# Calculated change in volume per atom and distance to the site's neighbours of point defects in crystals that contain sulfur

The table below lists the change in volume per atom and distance to the site's neighbours of 10 point defects in crystals that contain sulfur, as calculated with PBEsol in the unnamed plane-wave code.

| crystal | crystal structure | defect | change in volume (%) | mean distance to neighbours (Å) |
|---|---|---|---|---|
| LiScS2 | R-3m | P-doped, cell of 52 atoms | 0.1 | 2.59 |
| GaCuHg2S4 | I-4 | 25% Ag | −1.8 | 2.48 |
| Cu3SbS4 | I-42m | 6.25% N | −3.0 | 1.97 |
| Sn2PbSe2S | P3m1 | 25% Bi | 1.3 | 2.92 |
| NbS | NiAs type | W-doped, cell of 48 atoms | −0.3 | 2.48 |
| TiSnS4 | Imma | Ga-doped, cell of 36 atoms | −1.8 | 2.48 |
| TiS | WC type | Mo-doped, cell of 36 atoms | −0.2 | 2.46 |
| V2SbTeS | P2_1/m | 25% Fe | 1.7 | 2.51 |
| Cu2GeS3 | Imm2 | Br-doped, cell of 30 atoms | 2.4 | 2.65 |
| In2S3 | R-3c | Al-doped, cell of 30 atoms | −2.0 | 2.46 |

The table showed a tendency for the change in volume per atom to be larger in crystals where the distance to the site's neighbours was larger. Compared with Mo-doped TiS, GaCuHg2S4 with 25% Ag had a larger distance to the site's neighbours, 2.48 Å against 2.46 Å, and yet a smaller change in volume per atom, −1.8 % against −0.2 %, contrary to the tendency. Although their distance to the site's neighbours was almost identical, 2.48 Å for Ga-doped TiSnS4 and 2.51 Å for V2SbTeS with 25% Fe, the two differed clearly in change in volume per atom, with −1.8 % against 1.7 %. No crystal in the table exceeded Br-doped Cu2GeS3 in change in volume per atom (2.4 %), and none fell below Cu3SbS4 with 6.25% N (−3.0 %).